The following table presents the effective hole mass, effective electron mass and band gap of 10 crystals of three elements, as calculated with r2SCAN using VASP. The crystal structures used in these calculations had previously been relaxed with rev-vdW-DF2.

```
crystal          hole mass (mₑ)  electron mass (mₑ)  band gap (eV)
FeSbO3 (P4mm)               0.6                1.88          1.114
Sn8Se3S5 (Cm)               0.3                0.22          0.862
BaSnO2 (Pma2)               0.6                0.44          2.089
Sn8Se5S3 (Cm)               0.3                0.21          0.839
WMoO6 (Pmn2_1)              1.8                0.77          1.497
SnPbO2 (Cm)                 1.5                0.34          1.640
Ge3SnS4 (Pm)                0.5                0.25          1.109
Ga2PCl (P-6m2)              1.0                0.83          1.111
MgPbO2 (P4/nmm)             1.1                0.42          2.262
Ge4Se3S (Pc)                0.5                0.24          0.981
```

The effective electron mass ranges from 0.21 mₑ for Sn8Se5S3 to 1.88 mₑ for FeSbO3. Crystals with a larger effective electron mass generally have a larger effective hole mass as well, although the relation is not strict.

A counterexample is provided by FeSbO3 and SnPbO2. With an effective electron mass of 1.88 mₑ, FeSbO3 exceeds the 0.34 mₑ of SnPbO2 in this respect, yet its effective hole mass is smaller: 0.6 mₑ, as opposed to 1.5 mₑ for SnPbO2. A comparison of averages gives a mean effective electron mass of 0.23 mₑ for the 4 crystals that contain sulfur, against 0.78 mₑ for all other entries.